Calculated values of minimum direct gap and electron affinity are given for 9 films that contain indium. The calculations used PBE+D3(BJ) in CP2K 2026.2. The crystal structures had been relaxed beforehand with PBE.

| crystal | crystal structure | film | minimum direct gap (eV) | electron affinity (eV) |
|---|---|---|---|---|
| CuInS2(11-20) | P3m1 | 7.9 Å | 0.4 | 4.6 |
| GaInSb2(11-20) | R3m | 6.8 Å | 0.5 | 4.4 |
| In2BAs3(11-20) | P3m1 | 6.1 Å | 0.5 | 4.2 |
| Ga2InSb3(010) | Imm2 | 13.5 Å | 0.5 | 4.0 |
| GaInAsN(11-20) | R3m | 5.6 Å | 0.5 | 4.5 |
| InP(110) | zinc blende | 6.3 Å | 1.1 | 4.5 |
| GaInAs2(11-20) | P3m1 | 8.4 Å | 1.1 | 3.9 |
| In2AsP(11-20) | R3m | 4.3 Å | 1.7 | 3.6 |
| GaIn4P5(11-20) | R3m | 4.2 Å | 2.0 | 3.7 |

The electron affinity and the minimum direct gap broadly run in opposite directions: crystals with a larger electron affinity generally have a smaller minimum direct gap. For InP(110) and Ga2InSb3(010) the order is different: InP(110) has the larger electron affinity (4.5 eV versus 4.0 eV), while its minimum direct gap (1.1 eV) is larger than that of Ga2InSb3(010) (0.5 eV). CuInS2(11-20) has the largest electron affinity (4.6 eV), while In2AsP(11-20) has the smallest electron affinity (3.6 eV). Splitting the table, the 3 crystals that contain phosphorus give a mean electron affinity of 3.9 eV, and the rest give 4.3 eV.